### Crystals that contain niobium: c-axis product of resistivity and mean free path and mean nearest-neighbour distance

Below are 7 crystals that contain niobium. For each one the table gives the c-axis product of resistivity and mean free path and mean nearest-neighbour distance, as calculated with PBEsol in the unnamed plane-wave code.

| crystal | c-axis product of resistivity and mean free path (×10⁻¹⁶ Ω m²) | mean nearest-neighbour distance (Å) |
|---|---|---|
| Nb3W (P4/mmm) | 5.18 | 2.80 |
| NbMo2 (CdI2 type) | 6.51 | 2.74 |
| TiNb2Ru3 (P-3m1) | 6.62 | 2.67 |
| TiTaNbC3 (I4mm) | 8.54 | 2.16 |
| NbAlCuRh (P4mm) | 16.38 | 2.59 |
| NbNi3 (I4/mmm) | 18.38 | 2.54 |
| NbCuRhRu (P4mm) | 23.61 | 2.61 |

The table spans mean nearest-neighbour distance values from 2.16 Å for TiTaNbC3 up to 2.80 Å for Nb3W. There is a general tendency for the mean nearest-neighbour distance to be smaller in crystals whose c-axis product of resistivity and mean free path is larger. Exceptions exist. Take NbCuRhRu: its c-axis product of resistivity and mean free path, 23.61 ×10⁻¹⁶ Ω m², is larger than that of TiTaNbC3, 8.54 ×10⁻¹⁶ Ω m². Yet its mean nearest-neighbour distance, 2.61 Å, is larger than that of TiTaNbC3, 2.16 Å.